# Volume per atom, Fermi velocity and density of crystals of two elements

We report the volume per atom, Fermi velocity and density of 17 crystals of two elements. The values were obtained from r2SCAN calculations in GPAW.

```
crystal	volume per atom (Å³)	mean Fermi velocity (×10⁵ m/s)	density (g/cm³)
BP (WC type)	10.43	15.20	3.33
Co3Pt (Cu3Au type)	12.24	4.03	12.61
NbC (P6_3/mmc)	13.12	6.06	6.64
InC (rock salt)	13.70	8.02	7.69
MoGe2 (I4/mmm)	15.01	4.16	8.90
MnAl2 (P4/mmm)	16.35	5.24	3.69
Ti3Ga (P4/mmm)	16.45	2.85	5.38
NiSb (NiAs type)	17.09	6.55	8.77
LiAu2 (P6/mmm)	17.75	12.31	12.50
NiSb (rock salt)	17.77	9.13	8.43
GaSi (rock salt)	17.80	14.07	4.56
TiTa3 (Cmmm)	17.91	3.48	13.69
LiIn (Fd-3m)	19.77	5.58	5.11
GeSe (CsCl type)	20.55	7.51	6.12
NaHg (CsCl type)	25.08	10.80	7.40
WS3 (ReO3 type)	25.31	5.42	4.59
TlBi2 (P6/mmm)	32.12	10.63	10.72
```

For these crystals, knowing the Fermi velocity says little about the density. The highest density in the table belongs to TiTa3, at 13.69 g/cm³, and the lowest density to BP, at 3.33 g/cm³.